**Formation energy and net spin moment per atom of crystals of space group Cmce**

For 7 crystals of space group Cmce, the formation energy and net spin moment per atom were calculated with PBE+U in VASP and are given in the table. The mean atomic mass follows from the chemical formula alone.

| crystal | formation energy (eV/atom) | mean atomic mass (u) | net moment per atom (μB) |
|---|---|---|---|
| Eu5Si2Sb2 | -0.709 | 117.7 | 4.1 |
| SrEu2AlP3 | -1.070 | 73.1 | 2.0 |
| Mn3Rh2O8 | -1.558 | 38.4 | 0.8 |
| Sr4Ni2O7 | -2.325 | 44.6 | 0.2 |
| Mg4V2O7 | -2.629 | 23.9 | 0.0 |
| Sr4V2O7 | -2.877 | 43.4 | 0.0 |
| Ca4V2O7 | -2.939 | 28.8 | 0.0 |

The 3 crystals that contain vanadium have a mean net spin moment per atom of 0.0 μB. The others have a mean net spin moment per atom of 1.8 μB. Crystals with a larger net spin moment per atom tend to have a higher formation energy.